Calculated formation energy and volume per atom for crystals of two elements

The table below lists the formation energy and volume per atom of 8 crystals of two elements, which I calculated with PET-OMat-S in UPET 0.3.1. The mean atomic mass did not need a calculation and simply followed from the chemical formula.

```
crystal  structure  mean atomic mass (u)  formation energy (eV/atom)  volume per atom (Å³)
TaW2          Fmmm                   183                     −0.0651                 16.76
NbW4          R-3m                   166                     −0.0460                 16.52
Rh3Ir         Pmm2                   125                      0.0271                 14.21
RhMo3        P-6m2                    98                      0.1619                 15.44
NaPd3       I4/mmm                    86                     −0.0011                 16.22
Al2Ir       P4/mmm                    82                     −0.6702                 17.33
AlNi        P4/nmm                    43                     −0.4319                 12.61
Si9Ge         Imm2                    33                      0.0061                 20.69
```

In terms of volume per atom, Si9Ge was at the top with 20.69 Å³ and AlNi at the bottom with 12.61 Å³. In this table the formation energy and the volume per atom showed no clear relation.